We calculated the volume per atom and density of 8 crystals of space group C2/m that contain phosphorus with PBE, using the unnamed plane-wave code, and collected the results in the table. The mean atomic mass column needs no calculation of the crystal. The formula fixes it.

```
crystal  mean atomic mass (u)  volume per atom (Å³)  density (g/cm³)
B5P                        14                  8.70             2.71
B2P                        18                 10.60             2.75
PC2                        18                 12.66             2.40
Al3BP4                     27                 18.83             2.38
Al5P2                      28                 18.47             2.53
NaP2                       28                 21.15             2.22
P                          31                 34.48             1.49
Sn2P                       89                 25.02             5.94
```

Among these crystals, B5P has the smallest volume per atom (8.70 Å³) and P the largest (34.48 Å³). Where the volume per atom is larger, the mean atomic mass is usually higher too.

Al5P2 and Al3BP4 break the rule: Al3BP4 has a larger volume per atom (18.83 Å³ against 18.47 Å³) and still a lower mean atomic mass (27 u against 28 u). Take the 3 crystals that contain boron. Their mean volume per atom is 12.71 Å³, against 22.36 Å³ for the others.